**Computed mean nearest-neighbour distance and energy above the bulk for a set of sheets that contain sulfur**

For 10 sheets that contain sulfur, the mean nearest-neighbour distance and energy above the bulk were calculated with PET-OMat-S+D3(BJ) in UPET 0.3.1. The values are given below.

\begin{tabular}{lrrr}
\hline
crystal & form & mean nearest-neighbour distance (Å) & energy above the bulk (J/m²) \\
\hline
Bi2S2O & 2 layers & 2.5042 & 0.678 \\
WS2 & 5 layers & 2.4077 & 0.542 \\
Pd3P2S8 & 2 layers & 2.1131 & 0.510 \\
Sn3Se2S4 & 2 layers & 2.6127 & 0.348 \\
Pt3Se5S & single layer & 2.4667 & 0.682 \\
TiSn2S6 & single layer & 2.5037 & 0.354 \\
HfSnSe2S2 & single layer & 2.5811 & 0.338 \\
VSn4S10 & 2 layers & 2.5092 & 0.353 \\
MnS2 & 2 layers & 2.2281 & 0.505 \\
In6Te3Se2S & single layer & 2.7183 & 0.304 \\
\hline
\end{tabular}

A larger mean nearest-neighbour distance tends to go with a lower energy above the bulk, though not in every case. Against the tendency, the energy above the bulk of Bi2S2O is higher than that of MnS2 (0.678 J/m² against 0.505 J/m²), although Bi2S2O has the larger mean nearest-neighbour distance (2.5042 Å against 2.2281 Å). An exception is also observed between Pt3Se5S and Pd3P2S8. With mean nearest-neighbour distance values of 2.4667 Å and 2.1131 Å, the larger mean nearest-neighbour distance belongs to Pt3Se5S. However, the energy above the bulk of Pt3Se5S (0.682 J/m²) is higher than that of Pd3P2S8 (0.510 J/m²).